Using PBE within GPAW 26.7.0, we calculated the density and volume per atom of 10 crystals of three elements. The results are collected in the table. Unlike the other columns, the mean atomic mass is determined by the formula alone and not by the calculations.

```json
[
  {"crystal": "FeNiPt2", "structure": "P4/mmm", "density (g/cm³)": 15.20, "mean atomic mass (u)": 126, "volume per atom (Å³)": 13.789},
  {"crystal": "HfPdGe2", "structure": "P4/mmm", "density (g/cm³)": 10.47, "mean atomic mass (u)": 108, "volume per atom (Å³)": 17.051},
  {"crystal": "AgAuTe4", "structure": "P2/c", "density (g/cm³)": 7.70, "mean atomic mass (u)": 136, "volume per atom (Å³)": 29.289},
  {"crystal": "HfTiO4", "structure": "P4/nbm", "density (g/cm³)": 7.54, "mean atomic mass (u)": 48, "volume per atom (Å³)": 10.660},
  {"crystal": "ZrPbSe3", "structure": "P4mm", "density (g/cm³)": 5.64, "mean atomic mass (u)": 107, "volume per atom (Å³)": 31.506},
  {"crystal": "Ga5Sb4As", "structure": "Imm2", "density (g/cm³)": 5.27, "mean atomic mass (u)": 91, "volume per atom (Å³)": 28.699},
  {"crystal": "ZrTiO4", "structure": "P4/nbm", "density (g/cm³)": 5.25, "mean atomic mass (u)": 34, "volume per atom (Å³)": 10.706},
  {"crystal": "In3AsP2", "structure": "C222", "density (g/cm³)": 4.88, "mean atomic mass (u)": 80, "volume per atom (Å³)": 27.271},
  {"crystal": "SnSe2O6", "structure": "Pa-3", "density (g/cm³)": 4.23, "mean atomic mass (u)": 41, "volume per atom (Å³)": 16.255},
  {"crystal": "Si3SnC", "structure": "C2/m", "density (g/cm³)": 4.11, "mean atomic mass (u)": 43, "volume per atom (Å³)": 17.362}
]
```

A higher mean atomic mass is, for the most part, accompanied by a higher density. One departure from the trend concerns Ga5Sb4As and HfTiO4: the mean atomic mass of Ga5Sb4As is higher (91 u versus 48 u), yet its density (5.27 g/cm³) is lower than that of HfTiO4 (7.54 g/cm³). The lower density of Ga5Sb4As relative to HfTiO4, despite its heavier atoms, follows from the volume per atom: 28.699 Å³ for Ga5Sb4As against 10.660 Å³ for HfTiO4. A comparable exception arises for Si3SnC and ZrTiO4. The higher mean atomic mass belongs to Si3SnC (43 u, compared with 34 u for ZrTiO4), but the density of Si3SnC, 4.11 g/cm³, is lower than that of ZrTiO4, 5.25 g/cm³. Density depends on both mean atomic mass and volume per atom. In the case of Si3SnC and ZrTiO4, the heavier atoms of Si3SnC are more than offset by its volume per atom of 17.362 Å³, compared with 10.706 Å³ for ZrTiO4, so that Si3SnC is the less dense of the two.